## Band gaps of crystals of two elements

The band gaps given here for 11 crystals of two elements were obtained by calculation, using PBE+SOC as implemented in VASP 6.6.1. Please keep in mind that the mean atomic mass follows from the formula alone and did not come out of the calculations.

```
crystal	structure	mean atomic mass (u)	band gap (eV)
CuI	zinc blende	95.22	1.0
KBr	rock salt	59.50	4.2
CdS	wurtzite	72.23	1.1
InP	rock salt	72.90	0.0
TaN	NiAs type	97.48	0.0
RbH	rock salt	43.24	2.9
MgSe	rock salt	51.64	1.6
ZrB2	P6/mmm	37.61	0.0
CdS	zinc blende	72.23	1.0
BaS	rock salt	84.70	2.1
BaTe	rock salt	132.47	1.3
```

Comparing the mean atomic mass with the band gap across the table, no clear pattern appears.